The table below lists 9 crystals of space group P6_3mc together with their formation energy and minimum direct gap, all of which were calculated with LDA in CP2K 2026.2.

| crystal | formation energy (eV/atom) | minimum direct gap (eV) |
|---|---|---|
| CaAlAsO | -2.0160 | 2.5 |
| CaGaAsO | -1.7422 | 1.7 |
| Al2TeSe | -0.5118 | 1.2 |
| SnS2 | -0.4967 | 1.3 |
| KSnAs | -0.4206 | 0.5 |
| CsSnAs | -0.4027 | 0.5 |
| RbSnAs | -0.4007 | 0.4 |
| KSnP | -0.3875 | 1.0 |
| KZnSb | -0.2940 | 0.3 |

The two ends of the table in formation energy are KZnSb, with -0.2940 eV/atom, and CaAlAsO, with -2.0160 eV/atom, the former having the highest formation energy and the latter the lowest formation energy. As a tendency, the crystals whose minimum direct gap is larger show a lower formation energy, even if a few do not fit. Compare KSnP with KSnAs: KSnP has the larger minimum direct gap, 1.0 eV against 0.5 eV, while its formation energy of -0.3875 eV/atom is higher than the -0.4206 eV/atom of KSnAs. Grouping the table in two, the 5 crystals that contain tin reach a mean formation energy of -0.4216 eV/atom, and the other crystals one of -1.1410 eV/atom. The sequence KSnAs -0.4206 eV/atom, RbSnAs -0.4007 eV/atom, CsSnAs -0.4027 eV/atom replaces a single element by the next one down its group, but the formation energy does not change in one direction all the way.